The formation energy and mean nearest-neighbour distance of crystals that contain cobalt

Below, the formation energy and mean nearest-neighbour distance of 15 crystals that contain cobalt are shown. These values were obtained from SevenNet-l3i5 calculations in SevenNet.

```
crystal       structure  formation energy (eV/atom)  mean nearest-neighbour distance (Å)
Co6NiPd            Pmm2                       0.039                                2.473
CoW                R-3m                       0.069                                2.625
MnCoNi3Pd3         Pmm2                      −0.040                                2.562
TiTaCo6           P-6m2                      −0.270                                2.502
Co2Ir2Si3Ge          Pm                      −0.528                                2.356
Ti6NbCo16Mo       I-42m                      −0.301                                2.479
CoPdBiAs           Pmm2                      −0.157                                2.539
LaCo2B2          I4/mmm                      −0.508                                2.207
MnFe6Co            Amm2                      −0.045                                2.422
Co2NiSi6          P-3m1                      −0.472                                2.299
CoPdRu2Si8          R3m                      −0.385                                2.377
MnCoNi             I4mm                      −0.012                                2.399
Co2Ni2RuSi10       R-3m                      −0.429                                2.306
Co2Ni3Si10         Immm                      −0.425                                2.320
CoNiPt2            P2/m                      −0.039                                2.630
```

Of all entries, the formation energy of CoW is highest (0.069 eV/atom). That of Co2Ir2Si3Ge is lowest (−0.528 eV/atom). On the whole, the formation energy is higher in crystals whose mean nearest-neighbour distance is larger. The trend is not without exceptions. Against this tendency, the formation energy of TiTaCo6 (−0.270 eV/atom) is lower than that of MnCoNi (−0.012 eV/atom), although TiTaCo6 has a larger mean nearest-neighbour distance (2.502 Å against 2.399 Å). The crystals that contain silicon number 5. A mean formation energy of −0.448 eV/atom is found for them, against −0.126 eV/atom for the rest. For Co6NiPd, the mean nearest-neighbour distance is 2.473 Å, and for Ti6NbCo16Mo, 2.479 Å. These are nearly the same. The formation energy values, 0.039 eV/atom and −0.301 eV/atom, are not.